**Calculated Fermi velocity and density of crystals of space group Amm2 that contain antimony**

The table below lists Fermi velocity and density for 8 crystals of space group Amm2 that contain antimony, all calculated with PBEsol in GPAW.

```
crystal   mean Fermi velocity (×10⁵ m/s)  density (g/cm³)
SnPbSbCl                             7.0             6.91
CdSnSbCl                             7.5             6.43
GeSnSbCl                             6.4             5.94
Ca2SnSb                              4.8             4.61
Ca2CdSb                              4.8             4.54
Ca2InSb                              3.7             4.51
Ca2GaSb                              3.5             4.17
Ca2AlSb                              3.3             3.43
```

SnPbSbCl shows the highest density in the table (6.91 g/cm³), while Ca2AlSb shows the lowest (3.43 g/cm³). In most cases, a crystal whose Fermi velocity is higher also has a higher density. Against the trend, CdSnSbCl combines a higher Fermi velocity than SnPbSbCl (7.5 ×10⁵ m/s versus 7.0 ×10⁵ m/s) with a lower density (6.43 g/cm³ versus 6.91 g/cm³). Replacing one element by the next in its group raises the density at each step: Ca2AlSb 3.43 g/cm³, Ca2GaSb 4.17 g/cm³, Ca2InSb 4.51 g/cm³. A mean density of 4.25 g/cm³ holds for the 5 crystals that contain calcium. For the remaining crystals it is 6.43 g/cm³.